Density and volume per atom, crystals that contain tellurium

14 crystals that contain tellurium with their density and volume per atom, calculated with PBE in VASP. The mean atomic mass is not calculated but taken from the formula.

| crystal | density (g/cm³) | volume per atom (Å³) | mean atomic mass (u) |
|---|---|---|---|
| SrB5Te (P4/mmm) | 4.4 | 14.5 | 38.5 |
| PdTe (NiAs type) | 8.8 | 22.0 | 117.0 |
| Te3O7 (R-3m) | 3.3 | 24.8 | 49.5 |
| HfMoTe5 (P3m1) | 7.7 | 28.1 | 130.3 |
| Zn3CdTe4 (Pmm2) | 5.5 | 31.1 | 102.4 |
| Bi2Te3 (I4/mmm) | 8.2 | 32.5 | 160.2 |
| AsTe2 (P4mm) | 5.6 | 32.6 | 110.0 |
| MoTe5 (P4/mmm) | 6.2 | 32.8 | 122.3 |
| In2SnTe3 (P-4m2) | 6.1 | 33.2 | 121.9 |
| Cd3Te2Se (P6_3mc) | 5.4 | 34.1 | 111.9 |
| SrTe (P4mm) | 5.2 | 34.2 | 107.6 |
| MgCd2Te3 (P3m1) | 4.9 | 35.7 | 105.3 |
| NbTe3 (P6_3/mmc) | 5.5 | 35.9 | 118.9 |
| SnTe (P4_2/mmc) | 4.7 | 43.4 | 123.2 |

Where mean atomic mass is higher, density is mostly higher as well. Against the trend, SnTe has a higher mean atomic mass than AsTe2, 123.2 u against 110.0 u, while its density of 4.7 g/cm³ is lower than the 5.6 g/cm³ of AsTe2. Although its atoms are heavier, SnTe has the lower density of the two. Its volume per atom, 43.4 Å³ compared with 32.6 Å³ for AsTe2, more than offsets the extra mass. Similar mean atomic mass, different density: PdTe has 117.0 u and 8.8 g/cm³, NbTe3 has 118.9 u and 5.5 g/cm³. Of all entries, PdTe has the highest density and Te3O7 the lowest density, with 8.8 g/cm³ and 3.3 g/cm³.